## Band gap and effective electron mass of crystals that contain barium

For 7 crystals that contain barium, the table gives the band gap and effective electron mass. These values come from calculations with optB88-vdW, carried out in VASP. The crystal structures were relaxed beforehand with PBEsol. The mean atomic mass in the table is taken from the formula rather than from the calculations.

| crystal | structure | band gap (eV) | electron mass (mₑ) | mean atomic mass (u) |
|---|---|---|---|---|
| Ba2NiPtO6 | P3m1 | 0.80 | 1.86 | 62 |
| Ba3Ti2PbO9 | Cmmm | 1.47 | 0.48 | 57 |
| BaPbS2O6 | P2_1/m | 3.70 | 1.31 | 50 |
| BaHfAl2O6 | P4/mmm | 2.13 | 0.57 | 47 |
| BaSO3 | Pnma | 4.67 | 1.03 | 43 |
| BaCaTi2O6 | P4/mmm | 1.84 | 0.57 | 37 |
| BaZrB2O6 | R-3 | 4.43 | 1.35 | 35 |

We see no systematic link between the band gap and the effective electron mass among these crystals. No crystal in the table exceeds Ba2NiPtO6 in effective electron mass, which reaches 1.86 mₑ there, and none falls below Ba3Ti2PbO9, at 0.48 mₑ.